The following 9 films with (001) faces were calculated with PBE. The program was GPAW. The table shows their surface energy and maximum atomic spin moment.

| crystal | crystal structure | film | surface energy (J/m²) | max. spin moment of an atom (μB) |
|---|---|---|---|---|
| GaMo4S8(001) | F-43m | 4.9 Å | 0.40 | 0.19 |
| V4GaS8(001) | F-43m | 4.9 Å | 0.29 | 0.70 |
| Sr2VO4(001) | I4/mmm | 19.1 Å | 0.60 | 0.82 |
| NiO(001) | rock salt | 12.6 Å | 0.65 | 1.40 |
| Co3Ir2(001) | Immm | 19.4 Å | 2.75 | 1.76 |
| Sr2CrO4(001) | I4/mmm | 12.7 Å | 0.57 | 1.79 |
| Fe2SiGe(001) | P2_1 | 4.6 Å | 1.45 | 2.05 |
| FeGe(001) | P2_13 | 9.3 Å | 1.31 | 2.08 |
| MnFeGe2(001) | P2_1 | 9.4 Å | 1.44 | 2.39 |

Crystals with a larger maximum atomic spin moment tend to have a higher surface energy as well. The rule is not strict. Not every pair follows this. FeGe(001) has a maximum atomic spin moment of 2.08 μB, and Co3Ir2(001) one of 1.76 μB. The surface energy of FeGe(001) is lower, however, at 1.31 J/m² compared with 2.75 J/m². We may divide the table into two groups. The 3 crystals that contain germanium have a mean maximum atomic spin moment of 2.17 μB. The others have one of 1.11 μB. The maximum atomic spin moment reaches its maximum for MnFeGe2(001) and its minimum for GaMo4S8(001). The two values are 2.39 μB and 0.19 μB. The crystals Co3Ir2(001) and Sr2CrO4(001) have almost equal maximum atomic spin moment (1.76 μB and 1.79 μB). Yet their surface energy is clearly different (2.75 J/m² and 0.57 J/m²).